### Distance to the site's neighbours and change in volume per atom for point defects in crystals that contain selenium

This page gathers distance to the site's neighbours and change in volume per atom for 9 point defects in crystals that contain selenium. None of these numbers are measured. They come from PBEsol calculations run in the unnamed code.

```
crystal	crystal structure	defect	mean distance to neighbours (Å)	change in volume (%)
Cu2ZnSnSe4	I-42m	Hf-doped, cell of 40 atoms	2.5311	-0.382
CaPd5Se	P4/mmm	In-doped, cell of 28 atoms	2.8340	-0.801
Cd2SnSe2S	P3m1	25% Ga	2.7572	-1.605
Y4TeSe2	R-3m	12.5% P	2.7291	-0.315
Ag2HgSnSe2S2	C2	12.5% Au	2.6239	-0.540
Zn3Cd2SeS4	R3m	6.25% As	2.5059	0.507
InCuSe2	I-42d	25% Sn, +1.5% biaxial strain in the (001) plane	2.7287	1.230
CdAg2SnSe2S2	Fmm2	As-doped, cell of 32 atoms	2.5540	0.456
CuBSe2	I-42d	12.5% Bi	2.3281	4.521
```

The largest distance to the site's neighbours in the table belongs to In-doped CaPd5Se (2.8340 Å). The smallest distance to the site's neighbours belongs to CuBSe2 with 12.5% Bi (2.3281 Å). On the whole, a larger distance to the site's neighbours goes with a smaller change in volume per atom in this table. Expect some exceptions. Compare InCuSe2 with 25% Sn with Hf-doped Cu2ZnSnSe4: InCuSe2 with 25% Sn has a larger distance to the site's neighbours (2.7287 Å versus 2.5311 Å), and still its change in volume per atom of 1.230 % is larger than the -0.382 % of Hf-doped Cu2ZnSnSe4. Taking only the 3 crystals that contain copper, the mean distance to the site's neighbours comes to 2.5293 Å. The rest of the table gives 2.6673 Å.